### A look at densities of states near the Fermi level in crystals that contain palladium

What follows are the calculated densities of states near the Fermi level of 14 crystals that contain palladium. The method was PBE, and the program was FLEUR MaX-R8.1. The crystal structures were relaxed beforehand with PBEsol. The mean atomic mass needs no simulation. Each formula determines it.

| crystal | structure | DOS within 0.2 eV of the Fermi level (states/eV per atom) | mean atomic mass (u) |
|---|---|---|---|
| InAuPd2 | P-3m1 | 0.43 | 131.16 |
| Ni3Pd3Si2Ge | P-6 | 0.25 | 69.35 |
| LaPd5 | P6/mmm | 0.82 | 111.83 |
| FePdB | Ima2 | 0.64 | 57.69 |
| Pd2Ge | P-62m | 0.24 | 95.16 |
| NiPdPb | P4/nmm | 0.56 | 124.10 |
| AlAuPd6 | P4/mmm | 0.91 | 107.81 |
| NiAg4PdSn2 | Pm | 0.41 | 104.25 |
| Pd2SiGe | Pmc2_1 | 0.28 | 78.39 |
| NiPdSi | P-62m | 0.24 | 64.40 |
| Pd3Sn | Pmmn | 0.37 | 109.49 |
| TlPd5Se | P4/mmm | 0.45 | 116.49 |
| Sc2Al3Pd3 | P-4m2 | 0.73 | 61.26 |
| PdPt5Ge3 | Amm2 | 0.23 | 144.41 |

At the top of the density of states near the Fermi level scale sits AlAuPd6, with 0.91 states/eV per atom. At the bottom sits PdPt5Ge3, with 0.23 states/eV per atom. Knowing the mean atomic mass of a crystal here says little about its density of states near the Fermi level.